## Crystals that contain rubidium compared by mean nearest-neighbour distance, transverse speed of sound and Young's modulus

Calculations with SevenNet-l3i5 in SevenNet gave the mean nearest-neighbour distance, transverse speed of sound and Young's modulus of the 17 crystals that contain rubidium in this table.

| crystal | structure | mean nearest-neighbour distance (Å) | transverse speed of sound (km/s) | Young's modulus (GPa) |
|---|---|---|---|---|
| RbAlSiO4 | P6_3 | 1.8608 | 3.566 | 97.43 |
| RbKMg2F6 | Fm-3m | 2.2157 | 3.462 | 102.92 |
| RbKCa2F6 | Fm-3m | 2.4368 | 3.019 | 66.60 |
| RbNiF3 | cubic perovskite | 2.2387 | 2.986 | 108.01 |
| RbKIn2B2P4H2O18 | P1 | 1.5770 | 2.884 | 72.16 |
| RbLaSn2S6 | P4/mmm | 2.7269 | 2.312 | 59.97 |
| RbK3Ta4O12 | C2 | 2.0844 | 2.214 | 72.72 |
| Rb2Cd8AsP5 | P2/m | 2.7398 | 1.758 | 40.00 |
| Rb2Cd8As3P3 | P2/m | 2.7638 | 1.636 | 36.34 |
| RbNbSe3 | Amm2 | 2.6958 | 1.580 | 33.10 |
| RbIn6Ni4 | P-6m2 | 2.6887 | 1.507 | 47.00 |
| RbCOF3 | P2_1/c | 1.6254 | 1.249 | 11.84 |
| CsRbBr2 | P4/mmm | 3.7018 | 1.222 | 15.48 |
| RbPbI3 | cubic perovskite | 3.4425 | 1.215 | 17.52 |
| CsRbSnCl6 | F-43m | 2.7568 | 1.195 | 11.42 |
| CsRbClF | P4mm | 2.9599 | 1.098 | 10.42 |
| CsRbHfCl6 | F-43m | 2.7510 | 1.063 | 10.17 |

As a tendency, the Young's modulus is higher where the transverse speed of sound is higher. An exception: RbAlSiO4 has a higher transverse speed of sound than RbNiF3 (3.566 km/s against 2.986 km/s), and still its Young's modulus of 97.43 GPa is lower than that of RbNiF3, 108.01 GPa. Likewise, RbKCa2F6 has a higher transverse speed of sound than RbK3Ta4O12, 3.019 km/s compared with 2.214 km/s, and still its Young's modulus is lower, 66.60 GPa compared with 72.72 GPa. Compare RbKCa2F6 (transverse speed of sound 3.019 km/s, Young's modulus 66.60 GPa) with RbNiF3 (transverse speed of sound 2.986 km/s, Young's modulus 108.01 GPa): close in transverse speed of sound, clearly apart in Young's modulus. Of these, RbAlSiO4 has the highest transverse speed of sound (3.566 km/s) and CsRbHfCl6 the lowest transverse speed of sound (1.063 km/s).